This table holds calculated density and volume per atom of 16 crystals that contain iron. Method: PBE, program: Quantum ESPRESSO. Mean atomic mass is fixed by the formula, so it is not a result of these calculations.

```
crystal       structure  density (g/cm³)  mean atomic mass (u)  volume per atom (Å³)
Li3FeN2            Ibam              3.3                    17                 8.863
MgFeO3              R-3              4.4                    26                 9.732
VFeN2             P-4m2              5.5                    34                10.155
Sc2FeBiO6            R3              5.9                    45                12.588
ScFe2BiO6            R3              6.4                    46                11.918
Al3GaFeNi3         P4mm              6.6                    48                12.098
FeSe2              Pnnm              7.1                    71                16.642
NbFePb2O6          Pmm2              7.4                    66                14.728
GaFe2NiN         P4/mmm              7.7                    51                10.932
ZnCrInFe           P4mm              7.8                    72                15.340
FeCoB              Ima2              7.8                    42                 8.896
Fe2Ni       cubic Laves              8.1                    57                11.710
Zr4Fe3Mo5          C2/m              8.3                    84                16.884
NbFePb2O6        P4/mmm              8.4                    66                13.080
MnFeNi             I4mm              8.5                    56                11.100
TaFePb2O6         Fm-3m              9.4                    75                13.149
```

A higher mean atomic mass is mostly found in crystals whose volume per atom is larger. The trend fails for Sc2FeBiO6 against MnFeNi. Volume per atom: 12.588 Å³ and 11.100 Å³. Mean atomic mass: 45 u and 56 u. So Sc2FeBiO6 has the larger volume per atom, yet its mean atomic mass is lower. Averaged over the 3 crystals that contain nitrogen, the volume per atom is 9.983 Å³. The remaining crystals average 12.913 Å³. The largest volume per atom belongs to Zr4Fe3Mo5 (16.884 Å³), the smallest to Li3FeN2 (8.863 Å³).

PBE usually gives volumes slightly larger than measured, and so densities slightly too low.